We now look at 15 crystals that contain copper. Their Fermi velocity, density and density of states near the Fermi level, as given below, come from PBE calculations carried out in GPAW.

```
crystal      structure  mean Fermi velocity (×10⁵ m/s)  density (g/cm³)  DOS within 0.2 eV of the Fermi level (states/eV per atom)
NiCuIr2         I4/mmm                             2.7           16.122                                                       1.45
CuRu3             Pmm2                             2.8           11.309                                                       1.24
Co2NiCu          P-6m2                             3.1            8.882                                                       0.94
CoCu              R-3m                             3.6            8.829                                                       0.92
TiCu2W            Pmm2                             3.7           10.349                                                       0.81
CuRu2        CdI2 type                             3.9           10.887                                                       1.16
MgCuPI          P4/mmm                             4.2            4.822                                                       0.62
MgCuAsBr        P4/mmm                             4.4            4.990                                                       0.61
NiCu3             Cmmm                             4.8            8.848                                                       0.53
AlCu2Ru          F-43m                             4.9            8.135                                                       0.39
Al2CuPd          P-3m1                             8.5            5.693                                                       0.44
LiCu         CsCl type                             9.2            4.486                                                       0.30
AlCu2Ag          P-6m2                             9.3            6.522                                                       0.36
Al2Cu            P-3m1                            10.2            4.392                                                       0.25
AlCuAg    half-Heusler                            11.2            6.306                                                       0.40
```

The highest density in the table belongs to NiCuIr2 (16.122 g/cm³). The lowest density belongs to Al2Cu (4.392 g/cm³). There is a general tendency for the density to be higher in crystals whose density of states near the Fermi level is higher. Compare MgCuPI with AlCu2Ru. Although the density of states near the Fermi level of MgCuPI (0.62 states/eV per atom) is higher than that of AlCu2Ru (0.39 states/eV per atom), the density of MgCuPI (4.822 g/cm³) is lower than that of AlCu2Ru (8.135 g/cm³).